Table of minimum direct gaps for crystals that contain nitrogen

The table lists the minimum direct gaps of 8 crystals that contain nitrogen, calculated with LDA in Quantum ESPRESSO. These calculations start from structures relaxed with r2SCAN. The column for mean atomic mass comes from the formula, not from the calculations.

```
crystal,structure,minimum direct gap (eV),mean atomic mass (u)
YSc3Al2N6,Pmm2,0.4,30
Sc2Al3InN6,P-3m1,1.8,31
YScBN3,Imm2,0.9,31
YSc4InN6,Cm,0.5,39
YScGaN3,P3m1,1.7,41
Sc2InN3,I4/mmm,0.5,41
YScGa2N4,P4mm,0.4,41
Y3Sc2InN6,P2/m,0.5,46
```

The minimum direct gap does not follow the mean atomic mass in any clear way here.